# Comparing surface energy and mean nearest-neighbour distance across films with (110) faces that contain tin

The table lists the surface energy and mean nearest-neighbour distance of 7 films with (110) faces that contain tin. We calculate all values with SevenNet-0 in SevenNet 0.13.0.

```
crystal            crystal structure    film  surface energy (J/m²)  mean nearest-neighbour distance (Å)
GaCo2Sn(110)                  P4/mmm   6.4 Å                    1.0                               2.5079
Ni2AuSn(110)                 Heusler   6.6 Å                    1.0                               2.6070
BeSnP2(110)                    I-42d   7.6 Å                    0.7                               2.2437
Mg2Sn(110)              antifluorite   7.1 Å                    0.6                               2.9254
AuSn4(110)                      Ccce  11.5 Å                    0.2                               2.8529
Sn4Pb2Te3Se3(110)               P2/m  11.3 Å                    0.2                               2.9118
SnPb3Te3Se(110)               P4/mmm   6.4 Å                    0.1                               2.9839
```

Most crystals follow one pattern here: the higher the surface energy, the smaller the mean nearest-neighbour distance. The trend breaks for Ni2AuSn(110) and BeSnP2(110). Although the surface energy of Ni2AuSn(110) is higher (1.0 J/m², compared with 0.7 J/m² for BeSnP2(110)), the mean nearest-neighbour distance of Ni2AuSn(110) is larger (2.6070 Å, compared with 2.2437 Å).